# Crystals that contain nitrogen: minimum optical phonon frequency, Poisson's ratio, shear modulus and bulk modulus

We calculated the minimum optical phonon frequency, Poisson's ratio, shear modulus and bulk modulus of 11 crystals that contain nitrogen with PBEsol. The calculations used the unnamed code. The table gives the results.

```
crystal,min. optical phonon at Γ (cm⁻¹),Poisson's ratio,shear modulus (GPa),bulk modulus (GPa)
Ti2VC2N (I4mm),238.8,0.2112,212,295.9
Ta2MoN3 (P-6m2),121.2,0.2620,206,364.0
Ti2CrN3 (C2/m),123.8,0.2427,183,295.1
Hf3NbN4 (Cmmm),98.5,0.2561,170,292.5
ZrTi3N2 (Amm2),73.1,0.2607,118,208.1
ScInN2 (Pmmn),113.1,0.2538,114,194.0
TiNbN (P3m1),175.7,0.2900,112,229.2
Ga6PN5 (P31m),120.1,0.2628,91,161.1
Zr2Nb2CN (P4mm),99.0,0.3101,85,195.3
Ge3N4 (P6_3/m),105.0,0.3134,80,187.0
Mg2AsN3 (Cmc2_1),181.3,0.2778,70,135.1
```

Ge3N4 has the highest Poisson's ratio, 0.3134. Ti2VC2N has the lowest Poisson's ratio, 0.2112. The shear modulus largely runs against the Poisson's ratio. Crystals with a higher Poisson's ratio mostly show a lower shear modulus. Compare Ta2MoN3 with ScInN2. The Poisson's ratio of Ta2MoN3 is higher, at 0.2620 against 0.2538. But its shear modulus is higher, at 206 GPa against 114 GPa. Another exception involves Zr2Nb2CN and Mg2AsN3. Zr2Nb2CN has the higher Poisson's ratio, with 0.3101 compared with 0.2778 for Mg2AsN3. Even so, its shear modulus of 85 GPa is higher than the 70 GPa of Mg2AsN3.